This table reports calculated change in volume per atom, gap between filled and empty levels and maximum atomic spin moment for 16 silver-doped crystals. All values come from r2SCAN calculations performed in the unnamed code.

| crystal | crystal structure | defect | change in volume (%) | gap between filled and empty levels (eV) | max. spin moment of an atom (μB) |
|---|---|---|---|---|---|
| Al2O3 | R-3c | Ag-doped, cell of 70 atoms | 1.6 | 1.2 | 0.799 |
| LaAlO3 | R-3c | Ag-doped, cell of 40 atoms | 3.6 | 1.1 | 0.836 |
| In2Si2O7 | C2/m | Ag-doped, cell of 33 atoms | 0.1 | 0.7 | 0.804 |
| TiO2 | I4_1/amd | Ag-doped, cell of 30 atoms | 2.0 | 0.6 | 0.352 |
| InGaZnO4 | R3m | Ag-doped, cell of 28 atoms | -0.1 | 0.6 | 0.749 |
| BiFeO3 | R3c | Ag-doped, cell of 40 atoms | 1.6 | 0.3 | 3.884 |
| Si3N4 | P6_3/m | Ag-doped, cell of 42 atoms | 2.8 | 0.3 | 0.626 |
| Mg2PN3 | Cmc2_1 | Ag-doped, cell of 48 atoms | 1.0 | 0.2 | 0.248 |
| ZnWO4 | P2/c | Ag-doped, cell of 24 atoms | 3.7 | 0.1 | 0.492 |
| ZnMoO4 | P2/c | Ag-doped, cell of 24 atoms | 3.7 | 0.1 | 0.469 |
| GaN | zinc blende | Ag-doped, cell of 32 atoms | 2.0 | 0.0 | 0.361 |
| Mg2ZnCd3O6 | Cm | Ag-doped, cell of 24 atoms | -1.2 | 0.0 | 0.288 |
| BaSi2 | Pnma | Ag-doped, cell of 24 atoms | -0.3 | 0.0 | 0.100 |
| ZnGeN2 | Pna2_1 | Ag-doped, cell of 32 atoms | 1.7 | 0.0 | 0.257 |
| MgGeO3 | R-3 | Ag-doped, cell of 40 atoms | 2.2 | 0.0 | 0.438 |
| InN | zinc blende | Ag-doped, cell of 32 atoms | 0.2 | 0.0 | 0.369 |

The maximum atomic spin moment ranges from 0.100 μB for Ag-doped BaSi2 to 3.884 μB for Ag-doped BiFeO3. For most pairs of crystals in the table, the one with the larger maximum atomic spin moment also has the larger gap between filled and empty levels. One departure from the trend concerns Ag-doped MgGeO3 and Ag-doped Mg2PN3. With 0.438 μB against 0.248 μB, Ag-doped MgGeO3 has the larger maximum atomic spin moment, but its gap between filled and empty levels (0.0 eV) is smaller than that of Ag-doped Mg2PN3 (0.2 eV). Ag-doped Al2O3 and Ag-doped In2Si2O7 have nearly the same maximum atomic spin moment (0.799 μB and 0.804 μB), yet their gap between filled and empty levels values differ clearly, at 1.2 eV against 0.7 eV.